### Crystals of three elements compared by minimum direct gaps

The table below gives the minimum direct gaps of 10 crystals of three elements, calculated with TPSS in VASP. The crystal structures were relaxed beforehand with a different method, LDA. One column is not a result of the calculations at all: the mean atomic mass is given by the formula.

```
crystal           minimum direct gap (eV)  mean atomic mass (u)
Ga3InN4 (Cmmm)                        0.3                 47.50
Si14GeSn (P-42m)                      0.3                 36.53
Cd2IBr3 (P-6m2)                       0.4                 98.57
SrLiSb (Pnma)                         0.6                 72.11
Sc3InN4 (Cmmm)                        0.8                 38.21
Y3InN4 (Cmmm)                         0.8                 54.70
Ge3Sn3N8 (Pm)                         1.0                 49.01
Hf3Ge3N8 (Pm)                         1.6                 61.82
Cd3PbSe4 (Cm)                         1.7                107.54
Si3Ge3N8 (Pm)                         3.5                 29.59
```

In this table there is no clear relation between mean atomic mass and minimum direct gap.